**Formation energy, lattice parameter a and density in a set of crystals of space group I4mm that contain antimony**

The table below gives the formation energy, lattice parameter a and density of 8 crystals of space group I4mm that contain antimony, calculated with SevenNet-l3i5 in SevenNet. The mean atomic mass is not a calculated result but follows directly from the chemical formula.

| crystal | mean atomic mass (u) | formation energy (eV/atom) | a (Å) | density (g/cm³) |
|---|---|---|---|---|
| Na4Zn4Sb2AsP | 58.57 | -0.356 | 6.056 | 4.3 |
| TaSbO5 | 54.67 | -1.909 | 5.350 | 4.8 |
| GaIn4SbAs4 | 95.05 | -0.028 | 4.060 | 6.4 |
| TaNb3Zn2Ge4Sb2 | 93.71 | -0.111 | 5.169 | 8.4 |
| TaNb3Ge4Sb2As2 | 95.30 | -0.346 | 5.192 | 8.6 |
| TaNb3In2Ge4Sb2 | 101.95 | -0.162 | 5.254 | 8.7 |
| TaNb3Ge4Sn2Sb2 | 102.59 | -0.254 | 5.272 | 8.9 |
| TaNb3Ge4Bi2Sb2 | 117.64 | -0.201 | 5.355 | 9.7 |

Of the crystals listed, Na4Zn4Sb2AsP has the largest lattice parameter a, at 6.056 Å, and GaIn4SbAs4 the smallest lattice parameter a, at 4.060 Å. Taken as a whole, the table suggests that a smaller lattice parameter a usually accompanies a higher formation energy. An exception is TaNb3Ge4Bi2Sb2 compared with TaNb3Ge4Sb2As2: although the formation energy of TaNb3Ge4Bi2Sb2 is higher (-0.201 eV/atom against -0.346 eV/atom), its lattice parameter a is larger (5.355 Å against 5.192 Å).